# Point defects in crystals that contain molybdenum: maximum shift of a host atom, outward shift of the neighbours and defect formation energy

Here are 16 point defects in crystals that contain molybdenum with their maximum shift of a host atom, outward shift of the neighbours and defect formation energy. Every value comes from a PET-OMat-S+D3(BJ) calculation in UPET.

```
crystal      crystal structure                                                               defect  max. shift of a host atom (Å)  mean outward shift of neighbours (Å)  defect formation energy (eV)
WMoTeS3                   P3m1                                  Te-on-Mo antisite, cell of 24 atoms                            0.3                                  0.22                          4.45
Mo2TeSeS2                 P3m1           Se-on-Mo antisite (next to 3 S and 3 Te), cell of 24 atoms                            0.2                                  0.14                          4.16
WMoTeSe3                  P3m1                    Se-on-W antisite (next to 6 Se), cell of 36 atoms                            0.2                                  0.12                          3.89
Mo4SeS7                   P3m1                    Se-on-Mo antisite (site 2 of 4), cell of 48 atoms                            0.1                                  0.10                          5.82
WMoSe3S                   P3m1                                    S-on-W antisite, cell of 24 atoms                            0.1                                  0.06                          4.09
Mo2TeS3                   P3m1            S-on-Mo antisite (next to 3 S and 3 Te), cell of 24 atoms                            0.1                                  0.09                          3.80
Mo4Te2Se3S3               P3m1                    Te-on-Se antisite (site 1 of 3), cell of 36 atoms                            0.1                                  0.07                          0.66
Mo2SeS3                  P-3m1                           Mo vacancy (next to 6 S), cell of 35 atoms                            0.1                                  0.01                          6.34
W2MoTeS5                    Cm                            S vacancy (site 2 of 5), cell of 26 atoms                            0.1                                  0.01                          3.40
WMoSe2S2                 P-6m2                                   S-on-Mo antisite, cell of 24 atoms                            0.1                                  0.05                          5.39
WMoS4                    P-6m2  W vacancy, +3% biaxial strain in the (0001) plane, cell of 23 atoms                            0.1                                  0.01                          6.20
WMo3Se6S2                   Cm                           Se vacancy (site 5 of 6), cell of 23 atoms                            0.1                                 -0.03                          3.23
W3MoSe4S4                   Pm                           Se vacancy (site 1 of 4), cell of 23 atoms                            0.1                                 -0.02                          3.08
Mo2TeSe3                  P3m1                                         Te vacancy, cell of 23 atoms                            0.0                                 -0.01                          2.54
Mo2Se3S                   P3m1                                   Se-on-S antisite, cell of 24 atoms                            0.0                                  0.03                          0.45
WMo3Se8                  P-6m2                     W-on-Mo antisite (site 1 of 2), cell of 48 atoms                            0.0                                  0.00                          0.39
```

The outward shift of the neighbours spans from the Se vacancy in WMo3Se6S2, at -0.03 Å, to the Te-on-Mo antisite in WMoTeS3, at 0.22 Å. As the maximum shift of a host atom goes up, the outward shift of the neighbours mostly goes up with it. The trend fails for the Se vacancy in WMo3Se6S2 and the Se-on-S antisite in Mo2Se3S. The Se vacancy in WMo3Se6S2 leads in maximum shift of a host atom, 0.1 Å to 0.0 Å, and yet its outward shift of the neighbours of -0.03 Å is smaller than the 0.03 Å of the Se-on-S antisite in Mo2Se3S.